Calculations with PBEsol in GPAW were carried out for 12 crystals of space group R3. The table gives the resulting density, lattice parameter a, degree of spin polarisation near the Fermi level and maximum atomic spin moment.

| crystal | density (g/cm³) | a (Å) | degree of spin polarisation (%) | max. spin moment of an atom (μB) |
|---|---|---|---|---|
| Fe3RuPb4 | 12.12 | 7.3698 | 37.4 | 2.4 |
| Fe3RuSn4 | 9.65 | 7.1159 | 67.5 | 1.6 |
| MnCo3Si3Pb | 8.63 | 6.4381 | 59.7 | 1.5 |
| NiCu2WO6 | 7.60 | 5.0572 | 74.3 | 1.6 |
| NbCr2AlTe6 | 6.93 | 6.9458 | 20.5 | 2.5 |
| MnFe2BiO6 | 6.90 | 5.2626 | 91.0 | 3.8 |
| VAl2BiO6 | 6.60 | 5.1730 | 100.0 | 1.8 |
| TiAl2BiO6 | 6.52 | 5.1910 | 99.7 | 0.7 |
| NbCr2AlSe6 | 5.92 | 6.3554 | 53.2 | 2.5 |
| MnCr3Si4 | 5.72 | 6.4432 | 10.1 | 1.0 |
| TiFe3O6 | 5.30 | 4.9341 | 92.1 | 3.6 |
| NbCr2AlS6 | 4.06 | 6.0090 | 58.6 | 2.4 |

As a rule, the crystals whose lattice parameter a is larger are those whose degree of spin polarisation near the Fermi level is lower. The tendency is not without exceptions. Not every pair follows the trend, however. Fe3RuSn4 has a larger lattice parameter a than NbCr2AlSe6, with 7.1159 Å compared with 6.3554 Å, but its degree of spin polarisation near the Fermi level of 67.5 % is higher than the 53.2 % of NbCr2AlSe6. Descending one group of the periodic table gives the series NbCr2AlS6 58.6 %, NbCr2AlSe6 53.2 %, NbCr2AlTe6 20.5 %. The degree of spin polarisation near the Fermi level decreases steadily along it. NbCr2AlSe6 and MnCr3Si4 have nearly the same lattice parameter a (6.3554 Å and 6.4432 Å), yet their degrees of spin polarisation near the Fermi level differ clearly, at 53.2 % and 10.1 %.